The table lists the density of states near the Fermi level and work function of 14 films that contain zirconium, as calculated at the RPBE level with GPAW. The crystal structures had been relaxed beforehand with PBEsol.

| crystal | crystal structure | film | DOS within 0.2 eV of the Fermi level (states/eV per atom) | work function (eV) |
|---|---|---|---|---|
| Zr2Ta3(0001) | R-3m | 14.6 Å | 1.52 | 2.93 |
| Zr5Ti3Nb2(100) | – | 8 Å, Nb at the surface | 1.34 | 3.29 |
| Zr3Ga2(100) | P4/mbm | 10.9 Å | 1.27 | 3.56 |
| ZrTi(100) | – | 8 Å, Ti at the surface | 1.26 | 3.01 |
| Zr5Ti3V2(100) | – | 8 Å, V at the surface | 1.18 | 3.27 |
| Zr2Hf2ZnAg(110) | – | 9 Å, Ag at the surface | 1.08 | 3.90 |
| MgZr2Hf2Zn(110) | – | 9 Å, Mg at the surface | 1.05 | 4.04 |
| Zr2Hf2ZnCd(110) | – | 9 Å, Cd at the surface | 0.92 | 4.04 |
| ZrTiSi4(010) | Amm2 | 3.6 Å | 0.92 | 4.21 |
| ZrCuSi2(100) | P4/nmm | 3.7 Å | 0.66 | 4.47 |
| Zr3AlSi2(110) | – | 10 Å, Al at the surface | 0.64 | 3.92 |
| ZrCuSiAs(100) | P4/nmm | 7.3 Å | 0.50 | 4.40 |
| ZrSi(110) | – | 10 Å, Si at the surface | 0.38 | 4.22 |
| Zr3Si2Ge(110) | – | 10 Å, Ge at the surface | 0.38 | 4.19 |

A larger work function is, in most cases, accompanied by a lower density of states near the Fermi level. ZrCuSi2(100) goes against this: its work function is larger than that of Zr3Si2Ge(110) (4.47 eV against 4.19 eV), yet its density of states near the Fermi level is higher (0.66 states/eV per atom against 0.38 states/eV per atom). Among the crystals listed, the work function is largest for ZrCuSi2(100), at 4.47 eV, and smallest for Zr2Ta3(0001), at 2.93 eV.